**Calculated isotopically pure lattice thermal conductivity at 300 K, density and elastic constant C12 of crystals of space group P3m1**

Calculated values of isotopically pure lattice thermal conductivity at 300 K, density and elastic constant C12 for 13 crystals of space group P3m1 are collected in the table. The calculations used PET-OMAD-S in UPET.

| crystal | lattice thermal conductivity at 300 K, single isotopes (W/(m K)) | density (g/cm³) | C12 (GPa) |
|---|---|---|---|
| AlBN2 | 31.4 | 3.324 | 167.93 |
| ScAlInN3 | 9.1 | 5.941 | 135.83 |
| MgZnO2 | 41.1 | 4.256 | 111.82 |
| MgZn2O3 | 35.3 | 4.746 | 106.57 |
| ZnCdO2 | 4.4 | 6.285 | 94.34 |
| GaAlAs2 | 30.5 | 4.483 | 50.61 |
| Zn3CdSe2S2 | 8.6 | 4.988 | 48.35 |
| MgCd2S3 | 9.6 | 3.983 | 47.58 |
| ZnCdSe2 | 4.3 | 5.533 | 43.24 |
| Ga3SbP2 | 17.6 | 4.797 | 42.72 |
| Cd6Te3Se2S | 2.7 | 5.657 | 37.35 |
| HgZnTe2 | 1.2 | 6.931 | 35.28 |
| AlIn3Sb4 | 7.2 | 5.379 | 32.02 |

In most cases, the isotopically pure lattice thermal conductivity at 300 K is lower where the density is higher. MgZn2O3 runs against this: its density is higher than that of MgCd2S3 (4.746 g/cm³ against 3.983 g/cm³), yet its isotopically pure lattice thermal conductivity at 300 K, 35.3 W/(m K), is higher than the 9.6 W/(m K) of MgCd2S3. The 3 crystals that contain magnesium have a mean isotopically pure lattice thermal conductivity at 300 K of 28.7 W/(m K), the others one of 11.7 W/(m K).